### Calculated minimum direct gap and ionisation energy of films that contain aluminium

Listed below are 9 films that contain aluminium, each with its minimum direct gap and ionisation energy as calculated with LDA in GPAW 26.7.0. Structural relaxation preceded these calculations and was done with PBEsol.

```
crystal              crystal structure                     film  minimum direct gap (eV)  ionisation energy (eV)
AlSb(110)                  zinc blende                   17.4 Å                      1.2                   5.032
Al2GaAs3(11-20)                   P3m1                    8.0 Å                      1.4                   5.324
AlIn2P3(010)                        Cc                   18.2 Å                      1.4                   5.470
AlCuSe2(110)                     I-42d                    7.9 Å                      1.6                   5.595
AlP(11-20)                    wurtzite                   13.5 Å                      1.8                   5.889
Sc2Al3Ga5N10(11-20)                  –   8 Å, Sc at the surface                      2.1                   4.789
AlGa3O6(100)                         –  12 Å, Al at the surface                      2.6                   7.091
LiAlO2(001)                   P4_12_12                    6.3 Å                      3.8                   6.660
Al2O3(0001)                       R-3c                    6.5 Å                      5.2                   7.508
```

Of the crystals listed, Al2O3(0001) has the highest ionisation energy, 7.508 eV, and Sc2Al3Ga5N10(11-20) the lowest, 4.789 eV. Where the ionisation energy is higher, the minimum direct gap is usually larger too. An exception appears with AlIn2P3(010) and Sc2Al3Ga5N10(11-20). Although AlIn2P3(010) has the higher ionisation energy (5.470 eV against 4.789 eV), its minimum direct gap of 1.4 eV is smaller than the 2.1 eV of Sc2Al3Ga5N10(11-20). The 3 crystals that contain oxygen have a mean ionisation energy of 7.086 eV, the others one of 5.350 eV.